Table of band gaps for crystals that contain zinc

Calculations with M11-L in VASP give the band gaps of 10 crystals that contain zinc. The table collects the results. A prior relaxation with r2SCAN provided the crystal structures. The mean atomic mass is not a result of the calculations. It follows directly from the formula.

```
crystal     structure  mean atomic mass (u)  band gap (eV)
ZnTe         wurtzite                    96           2.32
Zn2BeSeS2        P3m1                    47           2.21
ZnCd2Te3       Cmc2_1                   112           2.11
MgZn3Se2S2       P3m1                    55           2.01
MgZn2SeS2        P3m1                    50           1.98
ZnSiAs2         I-42d                    61           1.70
Zn3CdSe2S2       P3m1                    66           1.68
Zn2CdSeS2        P3m1                    64           1.43
Zn3HgSe2S2       P3m1                    77           1.26
NaZnP          P4/nmm                    40           1.04
```

At the top of the range lies ZnTe, with a band gap of 2.32 eV. At the bottom lies NaZnP, with 1.04 eV. No clear connection between the band gap and the mean atomic mass can be seen here.

A caution is in order. Calculations like these do not establish that each crystal can be made, and some exist only on paper.